# Fermi velocity and density of states near the Fermi level of crystals with the Heusler structure

The Fermi velocity and density of states near the Fermi level shown below were not measured but calculated, with SCAN in GPAW 26.7.0, for 13 crystals with the Heusler structure. The structures used here were not relaxed with the same method but had been relaxed beforehand with PBEsol. One column needs no calculation at all: the mean atomic mass comes straight from the formula of each crystal.

```
crystal,mean Fermi velocity (×10⁵ m/s),DOS within 0.2 eV of the Fermi level (states/eV per atom),mean atomic mass (u)
Ti2AlMo,3.278,0.64,54.67
Ti2NiMo,3.559,0.46,62.59
Lu2MgGa,4.092,0.59,110.99
Ti2IrMo,4.093,0.77,95.98
ScInAg2,6.682,0.35,93.88
ScGaPd2,6.824,0.45,81.88
ScInPd2,7.083,0.45,93.15
YInCu2,7.352,0.31,82.70
LiPd2Bi,7.491,0.41,107.19
YInAg2,7.950,0.31,104.87
ZnPd2Bi,8.157,0.28,121.80
YInAu2,9.053,0.39,149.42
LiInAg2,13.192,0.26,84.38
```

If we sort the table by density of states near the Fermi level, Ti2IrMo comes out on top with 0.77 states/eV per atom, and LiInAg2 sits at the bottom with 0.26 states/eV per atom. The density of states near the Fermi level and the Fermi velocity generally move in opposite directions here: where the density of states near the Fermi level is higher, the Fermi velocity is usually lower. Not every pair follows the trend, however. YInAu2 has a higher density of states near the Fermi level than YInCu2, with 0.39 states/eV per atom compared with 0.31 states/eV per atom, but its Fermi velocity of 9.053 ×10⁵ m/s is higher than the 7.352 ×10⁵ m/s of YInCu2.